**Calculated maximum zone-centre phonon frequency without LO shift, minimum optical phonon frequency and density of crystals that contain nickel**

The table lists the maximum zone-centre phonon frequency without LO shift, minimum optical phonon frequency and density of 9 crystals that contain nickel, as calculated with PET-OMat-S in UPET.

| crystal | max. phonon at Γ, no LO shift (cm⁻¹) | min. optical phonon at Γ (cm⁻¹) | density (g/cm³) |
|---|---|---|---|
| Al6NiPt (P-6m2) | 384 | -185.9 | 5.5 |
| Ni2IrRuSi8 (P4/mmm) | 405 | 109.5 | 6.1 |
| Zr2CoNi2RuSi4 (C222) | 481 | 108.8 | 6.7 |
| Zn2Ni3Sn2 (C2/m) | 239 | 75.5 | 7.8 |
| Fe2Co3Ni3 (P4mm) | 278 | 148.5 | 8.8 |
| Mn2Fe5Ni (Amm2) | 304 | 128.1 | 8.2 |
| Fe9NiPdPt (Pm) | 280 | 47.5 | 9.5 |
| TiNi4Mo (C2/m) | 274 | 133.4 | 8.5 |
| ZnCoNiO4 (Imma) | 637 | -128.2 | 5.8 |

Maximum zone-centre phonon frequency without LO shift and density tend to run in opposite directions: where the maximum zone-centre phonon frequency without LO shift is higher, the density is mostly lower. An exception is found for Fe9NiPdPt and Zn2Ni3Sn2: the maximum zone-centre phonon frequency without LO shift of Fe9NiPdPt is higher (280 cm⁻¹ against 239 cm⁻¹), yet its density is higher (9.5 g/cm³ against 7.8 g/cm³).

Among the listed crystals, the density is highest for Fe9NiPdPt, at 9.5 g/cm³, and lowest for Al6NiPt, at 5.5 g/cm³. Averaged over the 3 crystals that contain iron, the density is 8.8 g/cm³. For the remaining crystals, the average is 6.7 g/cm³.

The phonon frequencies are tabulated with imaginary ones written as negative. Any negative value thus shows that this form of the structure is not stable.